Calculations with r2SCAN in GPAW gave the band gap, effective electron mass and effective hole mass of 12 crystals that contain indium. The table below shows the results.

| crystal | band gap (eV) | electron mass (mₑ) | hole mass (mₑ) |
|---|---|---|---|
| AlGaIn4As6 (Cm) | 0.5 | 0.036 | 0.1 |
| Mg3Zn3In4N8 (C2) | 0.3 | 0.062 | 0.2 |
| AlIn2SbP2 (I-4m2) | 0.8 | 0.099 | 0.2 |
| AlIn3N4 (Cm) | 0.7 | 0.102 | 0.3 |
| In2BN3 (P6_3mc) | 0.7 | 0.106 | 0.2 |
| Al4GaInAs6 (C222) | 1.7 | 0.116 | 0.2 |
| GaInCdTe4 (P222) | 1.0 | 0.140 | 0.3 |
| In2CdS4 (Ama2) | 1.5 | 0.218 | 0.6 |
| In3BP4 (P-43m) | 0.7 | 0.261 | 0.5 |
| Al8In2Sb5P5 (Cm) | 0.8 | 0.377 | 0.3 |
| InTlB2O6 (R-3) | 2.1 | 0.460 | 1.5 |
| Sc2AlInO6 (Cm) | 4.2 | 0.537 | 3.4 |

- The band gap of Sc2AlInO6 is 4.2 eV. This is the largest value in the table. The band gap of Mg3Zn3In4N8 is the smallest, at 0.3 eV.
- Most crystals with a larger effective electron mass also show a larger band gap.
- Al8In2Sb5P5 goes against this tendency when set beside Al4GaInAs6. Its effective electron mass is larger (0.377 mₑ against 0.116 mₑ). Its band gap is smaller (0.8 eV against 1.7 eV).